# Elastic constant C44, Young's modulus and bulk modulus of crystals that contain copper

Listed here are 13 crystals that contain copper, each with its elastic constant C44, Young's modulus and bulk modulus as calculated in MACE 0.3.16 at the MACE-MPA-0 level. Whether all of these crystals can be made is not something these calculations can answer, and some of them exist only on paper.

| crystal | C44 (GPa) | Young's modulus (GPa) | bulk modulus (GPa) |
|---|---|---|---|
| Ni4Cu5Pt (P4/mmm) | 120.41 | 122.2 | 162.9 |
| Fe5Cu3 (I4/mmm) | 102.63 | 153.4 | 157.4 |
| AlCu9Pt2 (P4/mmm) | 85.96 | 135.0 | 144.8 |
| CoCuAu (P3m1) | 42.05 | 127.8 | 144.3 |
| ErNiCuSi2 (I-4m2) | 77.76 | 170.3 | 123.9 |
| MgCuO2 (P-4m2) | 38.22 | 96.5 | 120.5 |
| MgCdCuO3 (P3m1) | 16.92 | 52.8 | 99.8 |
| GaCuO2 (R3m) | 18.64 | 69.0 | 96.4 |
| TlCuO2 (P-4m2) | 25.22 | 51.8 | 85.5 |
| GaCuSO (P3m1) | 18.01 | 34.4 | 81.2 |
| MgCu2Sn (P6_3/mmc) | 13.65 | 56.6 | 70.6 |
| Ca3Cu8 (Im-3m) | 33.83 | 79.4 | 61.8 |
| Li2TlCuO2 (I4mm) | 2.06 | 35.6 | 53.6 |

As a rule of thumb for this table, a higher bulk modulus goes along with a higher elastic constant C44, though not in every case. MgCdCuO3 and Ca3Cu8 break the pattern: MgCdCuO3 has the higher bulk modulus of the two (99.8 GPa versus 61.8 GPa), and still its elastic constant C44 (16.92 GPa) is lower than that of Ca3Cu8 (33.83 GPa).